Below are 12 crystals of space group P4/mmm. We calculated their volume per atom, minimum direct gap and density with PBEsol, using VASP.

```
crystal     volume per atom (Å³)  minimum direct gap (eV)  density (g/cm³)
Na2ClF                      17.9                    5.173            2.324
CsRbBa2Cl6                  42.0                    4.538            2.793
Mg5ZnO6                      9.4                    3.665            4.162
CsTlF2                      23.8                    3.308            6.556
SrZrSO2                     17.5                    2.363            4.608
NaAgF2                      13.9                    1.914            5.045
Ba2Ti3PbO9                  12.5                    1.907            6.840
TaInGe2O6                   13.1                    1.594            6.786
CsKPb2Br6                   40.5                    1.448            4.373
ScNbPb2O6                   13.3                    1.376            8.100
TiSn3O6                     12.6                    1.238            6.566
Sc2GaInN4                   11.3                    0.587            6.094
```

The density spans from 2.324 g/cm³ for Na2ClF to 8.100 g/cm³ for ScNbPb2O6. Crystals with a higher density tend to have a smaller minimum direct gap.

Take CsTlF2 and CsKPb2Br6. The density of CsTlF2 is higher (6.556 g/cm³ vs. 4.373 g/cm³), but its minimum direct gap is larger (3.308 eV vs. 1.448 eV). This goes against the trend. There is a further exception. Ba2Ti3PbO9 has a higher density than Sc2GaInN4, 6.840 g/cm³ against 6.094 g/cm³. Its minimum direct gap, however, is larger. The values are 1.907 eV for Ba2Ti3PbO9 and 0.587 eV for Sc2GaInN4. Of the crystals listed, 6 contain oxygen. Their density averages 6.177 g/cm³, against 4.531 g/cm³ for the others. The density of CsTlF2 is 6.556 g/cm³. That of TiSn3O6 is 6.566 g/cm³, almost the same. Still, their minimum direct gap values differ clearly: 3.308 eV and 1.238 eV.